Table of defect formation energy, maximum gap near the Fermi level and maximum shift of a host atom for point defects in crystals that contain germanium

The 13 point defects in crystals that contain germanium in the table come with their defect formation energy, maximum gap near the Fermi level and maximum shift of a host atom. These are PBEsol results from the unnamed code.

| crystal | crystal structure | defect | defect formation energy (eV) | max. gap near the Fermi level (eV) | max. shift of a host atom (Å) |
|---|---|---|---|---|---|
| Si3GeO8 | P1 | O vacancy (site 2 of 8), cell of 23 atoms | 4.2 | 4.1 | 0.42 |
| SiGe3O8 | C2 | Si-on-Ge antisite (site 1 of 2), cell of 24 atoms | -3.5 | 4.0 | 0.14 |
| Ge2SiN4 | Cc | Si-on-Ge antisite (site 2 of 2), cell of 28 atoms | -2.5 | 2.6 | 0.09 |
| GeSnO4 | P2/c | H interstitial, cell of 25 atoms | 1.1 | 1.5 | 0.17 |
| SiGeO4 | C2 | Si vacancy, cell of 35 atoms | 14.5 | 1.5 | 0.97 |
| SiGe5N8 | Pm | N vacancy (site 2 of 8), cell of 27 atoms | 3.5 | 1.4 | 0.22 |
| GeSn3O8 | Cmmm | O vacancy (site 1 of 3), cell of 47 atoms | 4.0 | 1.4 | 0.15 |
| LiGe2N3 | Cmc2_1 | N vacancy (3-fold site), cell of 35 atoms | 3.1 | 1.3 | 0.23 |
| Ge3Sn3N8 | C2 | H interstitial, cell of 29 atoms | 0.2 | 0.5 | 0.16 |
| CuIrGeS4 | Imma | S vacancy (next to 1 Cu, 1 Ge and 2 Ir), cell of 27 atoms | 3.2 | 0.5 | 0.53 |
| Si4GeSnC4 | I-4 | Si vacancy, cell of 39 atoms | 3.6 | 0.5 | 1.92 |
| SiGe | R3m | Ge-on-Si antisite (next to 1 Ge and 3 Si), +0.5% biaxial strain in the (0001) plane, cell of 32 atoms | 0.0 | 0.3 | 0.04 |
| GeC3 | P-4m2 | C vacancy (next to 2 C), cell of 31 atoms | -0.5 | 0.3 | 0.33 |

The largest maximum shift of a host atom in the table belongs to the Si vacancy in Si4GeSnC4, at 1.92 Å. The smallest belongs to the Ge-on-Si antisite in SiGe, at 0.04 Å. Crystals with a higher defect formation energy mostly have a larger maximum shift of a host atom as well. The O vacancy in GeSn3O8 and the C vacancy in GeC3 go against this tendency. The O vacancy in GeSn3O8 has the higher defect formation energy (4.0 eV against -0.5 eV), but its maximum shift of a host atom is smaller (0.15 Å against 0.33 Å). No charged defects are considered. Each energy is for atoms exchanged with the pure elements.